# Calculated band gap and ionisation energy of single layers

The table lists band gap and ionisation energy for 6 single layers, calculated with PBE0@PBE in GPAW. Structures used here come from an earlier relaxation with PBEsol.

```
crystal,band gap (eV),ionisation energy (eV)
Sb2Te3,1.761,5.35
AlBAs2,2.856,5.79
AlBP2,3.008,5.98
PbO,4.477,6.07
GeP,2.975,6.22
AlBN2,5.331,6.67
```

The band gap ranges from 1.761 eV for Sb2Te3 to 5.331 eV for AlBN2. Crystals with a larger band gap tend to have a higher ionisation energy as well. AlBP2 and GeP do not follow this tendency. AlBP2 has the larger band gap (3.008 eV against 2.975 eV), but its ionisation energy is lower (5.98 eV against 6.22 eV).